Below you will find 9 crystals of three elements. Their elastic constant C12 and net spin moment per atom were calculated with PBEsol, and the unnamed code was the program used.

| crystal | structure | C12 (GPa) | net moment per atom (μB) |
|---|---|---|---|
| Mn2ZnNi | P4/mmm | 21 | 1.8 |
| FeCo2Pb | Heusler | 150 | 1.4 |
| GaFe6Ge2 | P-62m | 149 | 1.4 |
| FeCo4Ni4 | I4/mmm | 91 | 1.3 |
| ZrCrN2 | P4/mmm | 169 | 0.7 |
| VPtSi | half-Heusler | 138 | 0.6 |
| Mg4VO5 | I4/m | 89 | 0.3 |
| Sr3NiO4 | Pm-3m | 58 | 0.2 |
| Ti3CrN4 | P-6m2 | 140 | 0.2 |

The highest elastic constant C12 belongs to ZrCrN2, at 169 GPa. At the other end sits Mn2ZnNi, whose elastic constant C12 of 21 GPa is the lowest in the table. Comparing elastic constant C12 and net spin moment per atom in this table, no clear relation between the two appears. On average, the elastic constant C12 is 57 GPa for the 3 crystals that contain nickel and 139 GPa for the remaining ones.